For 9 crystals that contain antimony, the elastic constant C33 and mean nearest-neighbour distance were calculated with PET-MAD-S 1.6, using UPET 0.3.1. The table collects the results.

```
crystal             C33 (GPa)  mean nearest-neighbour distance (Å)
K5Sr2Sb3 (I4/mmm)          28                                3.547
Cs2AuSbI6 (P4/mmm)         22                                3.187
Li5Sb (R32)                47                                2.822
In8Sb3As2P3 (P3m1)        106                                2.640
CuPd2Sb (P-6m2)           202                                2.624
CaZn2SbP (P3m1)           101                                2.621
Ga3In2Sb4P (R3m)          101                                2.612
Ga3InSb2P2 (R3m)          120                                2.511
AlGa2SbP2 (P3m1)          142                                2.408
```

Of all entries, CuPd2Sb shows the highest elastic constant C33 and Cs2AuSbI6 the lowest elastic constant C33. In general, the mean nearest-neighbour distance is smaller where the elastic constant C33 is higher, though not in every case. Compare CuPd2Sb with Ga3In2Sb4P: a higher elastic constant C33 for CuPd2Sb (202 GPa against 101 GPa) comes with a larger mean nearest-neighbour distance (2.624 Å against 2.612 Å).